### Minimum direct gap and effective electron mass for a set of crystals of space group Amm2

The table below lists the minimum direct gap and effective electron mass of 7 crystals of space group Amm2, all calculated with PBEsol+U in SIESTA 5.4.2. A separate method, r2SCAN, was used to relax the crystal structures before these calculations were run.

```
crystal     minimum direct gap (eV)  electron mass (mₑ)
ZnCdSn4O10                    0.900                 0.2
BaSn2PbO6                     1.076                 0.3
MgZnSn4O10                    1.561                 0.2
HfTiSn2O6                     2.098                 0.4
SrCa2Ti3O9                    2.656                 0.7
SrTi3Pb2O9                    2.675                 0.8
Ba2SrTi3O9                    2.678                 0.7
```

The largest minimum direct gap in this table is that of Ba2SrTi3O9, 2.678 eV, while the smallest is that of ZnCdSn4O10, 0.900 eV. There is a tendency here: the larger the minimum direct gap, the larger the effective electron mass. It does not hold for every pair.

Compare MgZnSn4O10 with BaSn2PbO6. Although MgZnSn4O10 has the larger minimum direct gap of the two (1.561 eV and 1.076 eV), its effective electron mass of 0.2 mₑ is smaller than the 0.3 mₑ of BaSn2PbO6. Averaged over the 4 crystals that contain titanium, the minimum direct gap is 2.527 eV, compared with 1.179 eV for the remaining crystals.